**Poisson's ratio, elastic constant C12 and elastic constant C13 of crystals of the CdI2 type**

Here are 6 crystals of the CdI2 type. For each I give the Poisson's ratio, elastic constant C12 and elastic constant C13 as I calculated them at the SevenNet-0+D3(BJ) level with SevenNet.

| crystal | Poisson's ratio | C12 (GPa) | C13 (GPa) |
|---|---|---|---|
| MgCl2 | 0.249 | 16.5 | 4.6 |
| HfSe2 | 0.266 | 31.3 | 14.3 |
| MgBr2 | 0.268 | 18.4 | 4.4 |
| ZrSe2 | 0.273 | 29.7 | 14.2 |
| MgI2 | 0.291 | 15.9 | 6.2 |
| CdCl2 | 0.297 | 18.9 | 7.4 |

The Poisson's ratio ranges from 0.249 for MgCl2 up to 0.297 for CdCl2. In this table, elastic constant C13 does not follow Poisson's ratio in any consistent direction. When only one element is replaced by the next one down its group, I see the Poisson's ratio increase each time: MgCl2 0.249, MgBr2 0.268, MgI2 0.291.